### Results for crystals of space group P-3m1: band gaps

The table lists 17 crystals of space group P-3m1 with their band gaps. We calculated these values with GLLB-SC, using GPAW 26.7.0. All structures had been relaxed with PBE before these calculations. Unlike the other columns, the mean atomic mass comes from the formula.

| crystal | band gap (eV) | mean atomic mass (u) |
|---|---|---|
| SrZn2As2 | 0.47 | 73.64 |
| BaCd2P2 | 1.36 | 84.82 |
| SrCd2P2 | 1.59 | 74.88 |
| TlPt2S3 | 1.73 | 115.12 |
| BaMg2Sb2 | 1.87 | 85.89 |
| Sc2InN3 | 1.94 | 41.13 |
| BaMg2As2 | 2.33 | 67.16 |
| AlGaCu2O4 | 2.44 | 35.97 |
| K2PtC2 | 2.45 | 59.46 |
| BaMg2P2 | 2.50 | 49.58 |
| CsAu3O2 | 3.33 | 125.97 |
| Li2ZrN2 | 3.43 | 26.62 |
| RbAu3Se2 | 3.57 | 139.05 |
| SrMg2N2 | 3.71 | 32.85 |
| CsTlI2 | 5.10 | 147.77 |
| Ba2MgBr6 | 5.76 | 86.49 |
| Zr2HfO6 | 6.32 | 50.77 |

In this set, the band gap does not follow the mean atomic mass in any clear way. The band gap reaches its maximum of 6.32 eV for Zr2HfO6. Its minimum, 0.47 eV, belongs to SrZn2As2. The mean atomic mass barely separates BaMg2Sb2 (85.89 u) from Ba2MgBr6 (86.49 u). The band gap does, with 1.87 eV against 5.76 eV. The band gap decreases monotonically in BaMg2P2 2.50 eV, BaMg2As2 2.33 eV, BaMg2Sb2 1.87 eV, where one element goes down its group.